Table of elastic constant C12, Young's modulus, elastic constant C33 and mean nearest-neighbour distance: crystals of space group P4/mmm

This table covers 8 crystals of space group P4/mmm. Their elastic constant C12, Young's modulus, elastic constant C33 and mean nearest-neighbour distance come from PET-OMat-S calculations run in UPET.

| crystal | C12 (GPa) | Young's modulus (GPa) | C33 (GPa) | mean nearest-neighbour distance (Å) |
|---|---|---|---|---|
| Sr2VMnO6 | 89.3 | 198 | 142 | 2.0695 |
| Ti2SnBrN3 | 78.5 | 190 | 262 | 2.2367 |
| MnCr2Fe | 121.6 | 196 | 201 | 2.4416 |
| AlFe2Co3 | 134.7 | 228 | 238 | 2.4535 |
| MnFe4Co2Pt | 172.7 | 191 | 255 | 2.4649 |
| Ni3PtRu4 | 178.8 | 295 | 338 | 2.5961 |
| La6AlSb | 30.1 | 55 | 64 | 3.5223 |
| La6AlSn | 30.3 | 50 | 56 | 3.5264 |

- In most pairs, the crystal with the higher elastic constant C33 also has the higher elastic constant C12.
- Compare Ti2SnBrN3 with MnCr2Fe: the elastic constant C33 is 262 GPa against 201 GPa, while the elastic constant C12 is 78.5 GPa against 121.6 GPa, so Ti2SnBrN3 has the lower elastic constant C12 despite the higher elastic constant C33.
- For the rest of the table the mean elastic constant C33 is 240 GPa, compared with 119 GPa for the 3 crystals that contain aluminium.